For 9 crystals of two elements, we collect here the net spin moment per atom and volume per atom as obtained from r2SCAN calculations carried out in VASP. The mean atomic mass listed in the table follows from the formula alone and was not computed.

| crystal | mean atomic mass (u) | net moment per atom (μB) | volume per atom (Å³) |
|---|---|---|---|
| GdBi (rock salt) | 183 | 3.50 | 32.45 |
| MnPt3 (Cu3Au type) | 160 | 1.15 | 14.96 |
| CoPt (P4/mmm) | 127 | 1.21 | 13.37 |
| CoRu7 (P-6m2) | 96 | 0.22 | 13.27 |
| Ru2Si (P6_3/mmc) | 77 | 0.38 | 13.17 |
| MnCo3 (Cu3Au type) | 58 | 2.26 | 11.75 |
| NiCu9 (P-6m2) | 63 | 0.03 | 11.36 |
| Co3Mo (Cu3Au type) | 68 | 0.29 | 11.31 |
| CoNi (WC type) | 59 | 1.27 | 10.59 |

Crystals with a higher mean atomic mass tend to have a larger volume per atom as well. Among the departures from this tendency is Co3Mo. Its mean atomic mass of 68 u exceeds the 58 u of MnCo3, whereas its volume per atom (11.31 Å³) is smaller than the 11.75 Å³ found for MnCo3.